This report covers 15 crystals of space group P2/m. For each of them I calculated the mean nearest-neighbour distance, transverse speed of sound and longitudinal speed of sound with MACE-MPA-0 in MACE, and the table gives the values.

```
crystal,mean nearest-neighbour distance (Å),transverse speed of sound (km/s),longitudinal speed of sound (km/s)
GeSn3O8,2.0094,3.767,6.85
Ta2W2CN,2.1354,2.383,4.97
ZrHfTi2N4,2.1650,3.974,7.21
Hf2VN3,2.1857,3.180,5.87
ScAlIn2N4,2.2053,4.065,7.19
HfTa2NbN4,2.2068,2.165,5.59
Ba4SnPbO8,2.3301,2.273,4.35
Co2RhRu,2.4088,2.308,5.38
NiMo3,2.6316,2.676,5.86
In2NiCu,2.6420,2.211,4.12
TiTa5Ru6,2.6608,2.597,5.17
Ni2AgAu,2.7152,2.033,4.12
TaNb2Re,2.7511,2.427,5.19
TaW2Mo,2.7540,2.734,5.46
Pb8TeSe6S,3.1019,1.661,3.03
```

Of the crystals in the table, ScAlIn2N4 has the highest transverse speed of sound (4.065 km/s) and Pb8TeSe6S the lowest transverse speed of sound (1.661 km/s). I see a general tendency for a higher transverse speed of sound to go with a higher longitudinal speed of sound. I note an exception in Ta2W2CN compared with HfTa2NbN4: its transverse speed of sound is higher (2.383 km/s versus 2.165 km/s), while its longitudinal speed of sound is lower (4.97 km/s versus 5.59 km/s). The mean transverse speed of sound differs between the two groups, at 3.153 km/s for the 5 crystals that contain nitrogen and 2.469 km/s for all others.

Whether all of these crystals can actually be made is not shown by calculations like these, and some of them exist only on paper.